The effective hole mass, volume per atom and effective electron mass of 9 crystals that contain aluminium, calculated at the HSE06 level with the unnamed code, are listed in the table.

\begin{tabular}{lrrrr}
\hline
crystal & structure & hole mass (mₑ) & volume per atom (Å³) & electron mass (mₑ) \\
\hline
AlGaCu2SeS3 & P1 & 0.5 & 19.571 & 0.21 \\
Al6SbAs4P & P3m1 & 0.3 & 23.505 & 0.38 \\
AlGaIn2S4 & I-42m & 0.5 & 23.628 & 0.19 \\
Al3AgAs2Se2 & P-4m2 & 0.4 & 23.914 & 0.16 \\
Al6Ag2As3PTe4 & Fmm2 & 0.6 & 26.272 & 0.38 \\
Al5Ga3Sb4As4 & Cm & 0.2 & 26.589 & 0.20 \\
Al4In2Sb4AsP & Cm & 0.2 & 28.455 & 0.13 \\
Al2CuAgTe4 & I-42m & 0.3 & 29.123 & 0.15 \\
NaZn2AlTe4 & I-42m & 0.4 & 31.509 & 0.16 \\
\hline
\end{tabular}

- A broad inverse correlation between effective electron mass and volume per atom is observed, with a larger effective electron mass mostly going together with a smaller volume per atom.
- An exception is provided by Al6Ag2As3PTe4 and AlGaIn2S4: Al6Ag2As3PTe4 has the larger effective electron mass (0.38 mₑ against 0.19 mₑ), yet its volume per atom is larger (26.272 Å³ against 23.628 Å³).
- A further exception was found for Al5Ga3Sb4As4 and Al3AgAs2Se2. The larger effective electron mass was obtained for Al5Ga3Sb4As4 (0.20 mₑ against 0.16 mₑ), yet its volume per atom (26.589 Å³) is larger than that of Al3AgAs2Se2 (23.914 Å³).
- The upper end of the volume per atom range is occupied by NaZn2AlTe4 (31.509 Å³) and the lower end by AlGaCu2SeS3 (19.571 Å³).
- The 3 crystals that contain tellurium show a mean volume per atom of 28.968 Å³, compared with 24.277 Å³ for the remaining ones.